Electron affinity and band gap: films that contain fluorine

Here are 8 films that contain fluorine. The electron affinity and band gap in each row come from r2SCAN calculations run in GPAW. Structure relaxation was done separately, with PBEsol.

```
crystal         crystal structure                              film  electron affinity (eV)  band gap (eV)
K2NaF3(110)                     –           11 Å, Na at the surface                    1.14            5.5
K2AgF3(110)                     –           11 Å, Ag at the surface                    4.02            2.5
Si4F(111)                       –  13 Å, H-capped, F at the surface                    5.72            1.0
ZnCdF4(100)                  Cmmm                            13.9 Å                    5.57            3.1
Sn2IF3(110)                  Cmcm                             8.1 Å                    2.55            3.1
PbF2(111)                fluorite                            17.0 Å                    2.14            4.6
Cs2PdF6(110)                Fm-3m                             6.3 Å                    4.67            2.9
Li2HfF6(10-10)              P-31m                            17.2 Å                    0.93            8.4
```

The band gap ranges from 1.0 eV for Si4F(111) up to 8.4 eV for Li2HfF6(10-10). Crystals with a larger electron affinity mostly have a smaller band gap. Compare ZnCdF4(100) and K2AgF3(110). The electron affinity of ZnCdF4(100) is larger, 5.57 eV against 4.02 eV, but its band gap is larger: 3.1 eV against 2.5 eV.